Each of the 16 crystals of space group Imm2 in this table has its density, formation energy, density of states near the Fermi level and mean nearest-neighbour distance from a PBE calculation run in CP2K.

| crystal | density (g/cm³) | formation energy (eV/atom) | DOS within 0.2 eV of the Fermi level (states/eV per atom) | mean nearest-neighbour distance (Å) |
|---|---|---|---|---|
| NiPtW | 17.259 | −0.25 | 0.60 | 2.6542 |
| TaWC2 | 14.783 | −0.26 | 0.57 | 2.1997 |
| Ta2CN | 14.464 | −0.82 | 0.52 | 2.2273 |
| TiAl2Co2W | 8.362 | −0.26 | 1.28 | 2.5166 |
| HfTi2CN2 | 8.259 | −1.57 | 0.37 | 2.1528 |
| SrRu2PbO6 | 7.733 | −1.37 | 0.47 | 2.1210 |
| ZrTiNbN3 | 6.911 | −1.52 | 0.40 | 2.1837 |
| WSi2C3 | 6.749 | 0.27 | 0.47 | 1.9115 |
| TaSi2C3 | 6.500 | 0.07 | 0.35 | 1.9342 |
| Si4SnPbC4 | 5.670 | 0.30 | 0.17 | 2.0430 |
| GeSn3C2 | 5.668 | 0.77 | 0.29 | 2.2326 |
| In2BSb3 | 5.637 | 0.20 | 0.08 | 2.5098 |
| Zn6SiGeO2 | 5.586 | −0.22 | 0.22 | 2.2265 |
| Ga2BSb2As | 5.433 | 0.10 | 0.08 | 2.3620 |
| SrAl2Ga2 | 4.214 | −0.33 | 0.24 | 2.7744 |
| Si7C3 | 2.812 | 0.17 | 0.13 | 2.0097 |

Among the 4 crystals that contain tungsten, the mean density of states near the Fermi level is 0.73 states/eV per atom, compared with 0.28 states/eV per atom among the others. As a rule, though not without exceptions, the density is higher where the density of states near the Fermi level is higher. The rule does not hold for every pair. SrAl2Ga2 has a higher density of states near the Fermi level than In2BSb3 (0.24 states/eV per atom against 0.08 states/eV per atom), yet a lower density (4.214 g/cm³ against 5.637 g/cm³). Some of the crystals in this list exist only on paper, and calculations of this kind do not reveal which of them can be made.